# Table of computed minimum direct gap and layer spacing for sheets that contain gallium

The table below lists the minimum direct gap and layer spacing of 13 sheets that contain gallium. All values were calculated with PBE+D3(BJ) in GPAW.

| crystal | form | minimum direct gap (eV) | layer spacing (Å) |
|---|---|---|---|
| Ga2TeSe | parallel, Se over a hollow | 0.95 | 8.13 |
| GaIn3Te4 | 2 layers | 0.97 | 8.59 |
| Ga2In4TeSe5 | 2 layers | 0.97 | 8.28 |
| GaSBr | 2 layers | 1.49 | 7.76 |
| Ga4In2Se3S3 | 2 layers | 1.51 | 8.01 |
| Ga8Se7S | 2 layers | 1.57 | 7.94 |
| Ga2Te2ICl | 3 layers | 1.58 | 7.74 |
| AlGaTe2 | 2 layers | 1.61 | 8.37 |
| Ga2SeS | parallel, Se over Ga | 1.72 | 7.85 |
| Ga3SeS2 | 2 layers | 1.80 | 7.82 |
| Ga6SeS5 | 2 layers | 1.89 | 7.77 |
| GaS | parallel, S over Ga | 2.16 | 7.73 |
| LiGaCl4 | 2 layers | 3.24 | 5.84 |

In general, the minimum direct gap tends to be smaller where the layer spacing is larger. AlGaTe2 and GaSBr do not follow the tendency. The layer spacing is 8.37 Å for AlGaTe2 and 7.76 Å for GaSBr, so larger for AlGaTe2, while the minimum direct gap of AlGaTe2 (1.61 eV) is larger than that of GaSBr (1.49 eV).

Another exception concerns Ga3SeS2, whose layer spacing of 7.82 Å is larger than the 7.74 Å of Ga2Te2ICl, while its minimum direct gap of 1.80 eV is nonetheless larger than the 1.58 eV of Ga2Te2ICl. The largest minimum direct gap in the table belongs to LiGaCl4, with 3.24 eV. The smallest minimum direct gap is that of Ga2TeSe, with 0.95 eV. On average, the minimum direct gap is 1.22 eV for the 5 crystals that contain tellurium and 1.92 eV for the others.